Elemental crystals and their calculated density of states near the Fermi level and Fermi velocity

Below, density of states near the Fermi level and Fermi velocity for 9 elemental crystals. All of it was calculated in VASP at the r2SCAN level. We used structures already relaxed with PBE and did not relax them again.

| crystal | structure | DOS within 0.2 eV of the Fermi level (states/eV per atom) | mean Fermi velocity (×10⁵ m/s) |
|---|---|---|---|
| Ir | fcc | 0.910 | 7.92 |
| Co | fcc | 0.650 | 5.38 |
| Mo | bcc | 0.569 | 8.24 |
| Cu | fcc | 0.290 | 11.41 |
| Ag | Cmcm | 0.237 | 13.55 |
| Ti | hcp | 0.900 | 3.16 |
| Sn | I4_1/amd | 0.458 | 13.13 |
| Nb | bcc | 1.460 | 5.82 |
| Hf | hcp | 0.664 | 4.61 |

Nb has the highest density of states near the Fermi level in the table, 1.460 states/eV per atom, while Ag has the lowest, 0.237 states/eV per atom. A higher Fermi velocity usually comes with a lower density of states near the Fermi level here, with some exceptions. Ir breaks this: its Fermi velocity is higher than that of Co, 7.92 ×10⁵ m/s against 5.38 ×10⁵ m/s, yet its density of states near the Fermi level is higher, 0.910 states/eV per atom against 0.650 states/eV per atom. Nb and Ti break the trend too: Nb has the higher Fermi velocity, 5.82 ×10⁵ m/s against 3.16 ×10⁵ m/s, yet its density of states near the Fermi level is higher, 1.460 states/eV per atom against 0.900 states/eV per atom.